### Calculated minimum direct gaps of crystals that contain tellurium

The table lists the minimum direct gaps of 6 crystals that contain tellurium, calculated with PBE+D2 in ABINIT 10.8.3. The crystal structures had been relaxed beforehand with a different method, rev-vdW-DF2. The mean atomic mass is given by the composition and needs no calculation.

\begin{tabular}{lrrr}
\hline
crystal & structure & mean atomic mass (u) & minimum direct gap (eV) \\
\hline
Ge5Sn3TeSe7 & Pm & 87.5 & 0.573 \\
SiSnTe2F2 & Pmn2\_1 & 73.3 & 0.649 \\
MoTeSe & P3m1 & 100.8 & 0.776 \\
Sc4GeTe7 & P-3m1 & 95.5 & 1.010 \\
MoTe2 & P6\_3/mmc & 117.0 & 1.026 \\
Zn2GeTe3 & P3m1 & 97.7 & 1.046 \\
\hline
\end{tabular}

A higher mean atomic mass mostly goes with a larger minimum direct gap in this table. An exception appears when Ge5Sn3TeSe7 is compared with SiSnTe2F2. With a mean atomic mass of 87.5 u against 73.3 u, Ge5Sn3TeSe7 has the higher mean atomic mass, while its minimum direct gap (0.573 eV) is smaller than that of SiSnTe2F2 (0.649 eV). The largest minimum direct gap in the table belongs to Zn2GeTe3, at 1.046 eV, and the smallest to Ge5Sn3TeSe7, at 0.573 eV.